The table below lists outward shift of the neighbours, gap between filled and empty levels, maximum shift of a host atom and defect formation energy for 12 selenium vacancies. All values were calculated with PBEsol in the unnamed plane-wave code.

```
crystal	crystal structure	defect	mean outward shift of neighbours (Å)	gap between filled and empty levels (eV)	max. shift of a host atom (Å)	defect formation energy (eV)
CaSeO4	I4_1/a	Se vacancy, cell of 23 atoms	-0.329	0.137	1.25	6.29
MgZnSe2	R3m	Se vacancy (next to 3 Mg and 1 Zn), cell of 27 atoms	-0.374	1.644	0.59	3.48
MgZn6Te2Se5	R3m	Se vacancy (site 4 of 5), cell of 41 atoms	-0.036	0.443	0.85	3.46
ZnCr2Se2O2	Cm	Se vacancy (site 1 of 3), cell of 27 atoms	0.199	0.049	0.77	2.74
Cd4SeS3	P3m1	Se vacancy, cell of 31 atoms	-0.240	1.107	0.59	2.60
Ge5SnSe6	Pm	Se vacancy (site 2 of 4), cell of 23 atoms	-0.155	0.000	0.63	2.16
SnPb5Se2S4	Cmmm	Se vacancy (site 1 of 2), cell of 23 atoms	-0.111	0.000	0.15	2.01
MgSn2Pb2Se5	Imm2	Se vacancy (next to 4 Pb and 2 Sn), cell of 29 atoms	-0.131	0.377	0.21	1.99
GeSnBi4Te4Se4	–	Se vacancy (site 1 of 4), sheet, cell of 27 atoms	-0.124	0.163	0.25	1.66
CdCu2SnSe4	I-42m	Se vacancy, cell of 31 atoms	0.427	0.000	1.06	1.65
Na3SbSe4	I-43m	Se vacancy, cell of 31 atoms	-0.351	0.824	0.35	0.43
VSeO4	P2_1/c	Se vacancy, cell of 47 atoms	0.144	0.000	0.30	-0.70
```

As a general tendency, the gap between filled and empty levels is smaller in crystals whose outward shift of the neighbours is larger. The trend does not hold for the Se vacancy in MgZn6Te2Se5 and the Se vacancy in Ge5SnSe6. Although the Se vacancy in MgZn6Te2Se5 has the larger outward shift of the neighbours (-0.036 Å versus -0.155 Å), its gap between filled and empty levels of 0.443 eV is larger than the 0.000 eV of the Se vacancy in Ge5SnSe6. Another counterexample comes from the Se vacancy in ZnCr2Se2O2 and the Se vacancy in SnPb5Se2S4. Although the Se vacancy in ZnCr2Se2O2 shows the larger outward shift of the neighbours of the two, at 0.199 Å against -0.111 Å, its gap between filled and empty levels is larger, with 0.049 eV for the Se vacancy in ZnCr2Se2O2 and 0.000 eV for the Se vacancy in SnPb5Se2S4. The mean gap between filled and empty levels comes to 0.821 eV across the 3 crystals that contain magnesium, and to 0.253 eV across the others.

All defects are treated as neutral, with energies given for exchange of atoms with the pure elements.